Computed maximum shift of a host atom, gap between filled and empty levels and outward shift of the neighbours for point defects in crystals that contain vanadium

Below are 10 point defects in crystals that contain vanadium with their maximum shift of a host atom, gap between filled and empty levels and outward shift of the neighbours, each calculated with PBEsol using Quantum ESPRESSO 7.5.

```
crystal,crystal structure,defect,max. shift of a host atom (Å),gap between filled and empty levels (eV),mean outward shift of neighbours (Å)
YVO4,I4_1/amd,"V-on-Y antisite, cell of 36 atoms",0.5,0.634,-0.06
V2CrAuO7,C2,"O vacancy (next to 1 Au, 1 Cr and 1 V), cell of 32 atoms",1.4,0.531,-0.36
NaMgVO4,Cmcm,"V-on-Mg antisite, cell of 28 atoms",0.1,0.315,-0.07
HfTi2VO8,Pm,"O vacancy (site 6 of 8), cell of 23 atoms",0.2,0.251,-0.05
TiVO3,R3c,"O vacancy, cell of 39 atoms",0.1,0.119,-0.02
VAlC2,P6_3mc,"C vacancy (next to 3 Al and 1 V), cell of 31 atoms",0.8,0.000,0.19
NaVO2,R-3m,"Na vacancy, +1.5% biaxial strain in the (001) plane, cell of 35 atoms",0.1,0.000,0.07
VFeSb,half-Heusler,"Fe vacancy, cell of 23 atoms",0.2,0.000,-0.04
MgV2O6,C2/m,"V vacancy, cell of 26 atoms",0.8,0.000,-0.05
V3Al3N8,Pm,"N vacancy (site 8 of 8), cell of 27 atoms",0.1,0.000,0.00
```

In most pairs of crystals, the one with the larger outward shift of the neighbours has the smaller gap between filled and empty levels. One exception involves the O vacancy in TiVO3 and the V vacancy in MgV2O6. The outward shift of the neighbours of the O vacancy in TiVO3 (-0.02 Å) exceeds that of the V vacancy in MgV2O6 (-0.05 Å), while its gap between filled and empty levels (0.119 eV) is larger than that of the V vacancy in MgV2O6 (0.000 eV). Averaged over the 7 crystals that contain oxygen, the gap between filled and empty levels is 0.264 eV. The remaining crystals average 0.000 eV.